For 9 crystals that contain molybdenum, the volume per atom, density and density of states near the Fermi level were obtained from RPBE calculations carried out with Quantum ESPRESSO 7.5, and the results are collected in the following table.

| crystal | volume per atom (Å³) | density (g/cm³) | DOS within 0.2 eV of the Fermi level (states/eV per atom) |
|---|---|---|---|
| TiAl5CoMo (P4/mmm) | 14.9 | 4.69 | 0.7 |
| MoSi2 (I4/mmm) | 13.7 | 6.16 | 0.1 |
| CrMoSi2 (P2_1) | 13.5 | 6.26 | 0.9 |
| TiMoN (I-4m2) | 12.2 | 7.13 | 0.6 |
| ZrMoN2 (P4/mmm) | 11.3 | 7.93 | 0.7 |
| MoN (WC type) | 10.3 | 8.89 | 0.6 |
| WMoN2 (P-6m2) | 10.4 | 12.28 | 0.6 |
| IrMo3 (P-6m2) | 15.8 | 12.64 | 1.0 |
| TaWMo2 (P2/m) | 16.6 | 13.93 | 0.4 |

Knowing the density of a crystal in the table gives little indication of its volume per atom. The density follows directly from two quantities: the mean atomic mass and the volume per atom. Their quotient, in u per Å³, becomes a density in g/cm³ when multiplied by 1.6605. Of all the entries, TaWMo2 shows the highest density (13.93 g/cm³) and TiAl5CoMo the lowest (4.69 g/cm³). Volumes calculated with RPBE tend to be slightly larger than measured ones, so the densities are slightly too low.